**Table of change in volume per atom, distance to the site's neighbours and maximum gap near the Fermi level for point defects in crystals that contain silicon**

For 18 point defects in crystals that contain silicon, I calculated the change in volume per atom, distance to the site's neighbours and maximum gap near the Fermi level with r2SCAN as implemented in VASP. The results are collected in the following table.

```
crystal    crystal structure                      defect  change in volume (%)  mean distance to neighbours (Å)  max. gap near the Fermi level (eV)
Ge2SiN4                I-42d  Ga-doped, cell of 28 atoms                  0.84                            1.913                               2.892
SiO2                P4_2/mnm   B-doped, cell of 24 atoms                  1.36                            1.920                               6.107
Si4SnC5                I-4m2   N-doped, cell of 50 atoms                 -0.50                            1.935                               1.369
GeSiC2                 P-4m2   N-doped, cell of 32 atoms                 -0.64                            1.935                               1.498
Hf2SiSnO8              I-4m2  Zr-doped, cell of 24 atoms                  0.59                            2.064                               4.186
SiC                   P6_3mc                     3.12% P                  1.86                            2.145                               1.202
SiN2                    Pa-3  Sb-doped, cell of 24 atoms                  7.60                            2.145                               2.990
MgSiN2                  R-3m  Zn-doped, cell of 28 atoms                  0.35                            2.164                               4.677
SiGe3C4                P-43m  In-doped, cell of 32 atoms                  3.13                            2.165                               1.848
Si7SnC8                   Cm   P-doped, cell of 32 atoms                  3.69                            2.194                               1.011
Si7Sn                  P-4m2  Ga-doped, cell of 32 atoms                  0.41                            2.401                               0.339
Si3Ge5                  P3m1                       5% Al                  0.26                            2.434                               0.367
SiGe2                     Pm  As-doped, cell of 24 atoms                  0.33                            2.463                               0.500
SiGe4                  I-4m2                    12.5% Al                  1.26                            2.500                               0.207
Si5Ge3                 P-43m                       5% In                  1.93                            2.534                               0.599
SiGe                    R-3m  Sn-doped, cell of 32 atoms                  1.49                            2.549                               0.433
Si                   diamond                    1.85% Sb                  0.95                            2.559                               0.774
SiGe3                   P3m1  Sn-doped, cell of 36 atoms                  1.40                            2.577                               0.254
```

B-doped SiO2 has the largest maximum gap near the Fermi level in the table, at 6.107 eV, while the smallest maximum gap near the Fermi level, 0.207 eV, belongs to SiGe4 with 12.5% Al. In general, the maximum gap near the Fermi level is smaller where the distance to the site's neighbours is larger, though not in every case. For Si with 1.85% Sb and Ga-doped Si7Sn, the trend is reversed: Si with 1.85% Sb has the larger distance to the site's neighbours of the two (2.559 Å and 2.401 Å), but the maximum gap near the Fermi level of Si with 1.85% Sb (0.774 eV) is larger than that of Ga-doped Si7Sn (0.339 eV). I also find the tendency broken for Zn-doped MgSiN2 and N-doped Si4SnC5. Here Zn-doped MgSiN2 has a distance to the site's neighbours of 2.164 Å and N-doped Si4SnC5 one of 1.935 Å, so the distance to the site's neighbours of Zn-doped MgSiN2 is larger, but the maximum gap near the Fermi level of Zn-doped MgSiN2 is larger, at 4.677 eV against 1.369 eV. The 3 crystals that contain nitrogen have a mean maximum gap near the Fermi level of 3.520 eV, compared with 1.380 eV for the others. Although their distances to the site's neighbours are almost equal, at 1.920 Å for B-doped SiO2 and 1.935 Å for N-doped Si4SnC5, the maximum gap near the Fermi level differs clearly: 6.107 eV against 1.369 eV.